The 9 crystals of space group Pmmm that contain zinc in the table below were treated with PBEsol in the unnamed plane-wave code, and their calculated volume per atom, formation energy and density are listed.

```
crystal	volume per atom (Å³)	formation energy (eV/atom)	density (g/cm³)
ZnCd3O4	12.1	-1.097	7.972
MnZnNiRh	12.5	-0.189	9.392
ZnAgPt2	14.9	-0.239	15.688
Zn2NiCu	11.9	-0.179	8.840
Mg2ZnCuO4	9.4	-1.831	5.339
ThLaZn4	21.0	-0.289	8.349
MgZnCdSnO4	12.3	-1.340	6.468
MgZnCu2O4	9.3	-1.277	6.269
ZnCu3O4	9.3	-0.657	7.167
```

A higher density is, on the whole, accompanied by a larger volume per atom. The comparison of MnZnNiRh with ThLaZn4 runs counter to this trend. Although MnZnNiRh has the higher density of the two (9.392 g/cm³ against 8.349 g/cm³), its volume per atom is smaller (12.5 Å³ against 21.0 Å³).

The same holds for Zn2NiCu relative to MgZnCdSnO4. Although the density of Zn2NiCu (8.840 g/cm³) is higher than that of MgZnCdSnO4 (6.468 g/cm³), the volume per atom of Zn2NiCu (11.9 Å³) is smaller than that of MgZnCdSnO4 (12.3 Å³). Density is obtained as the mean atomic mass over the volume per atom. For a mass in u and a volume in Å³, a factor of 1.6605 converts the quotient to g/cm³. Separating the table into the 5 crystals that contain oxygen and the others gives mean volumes per atom of 10.5 Å³ and 15.1 Å³ respectively.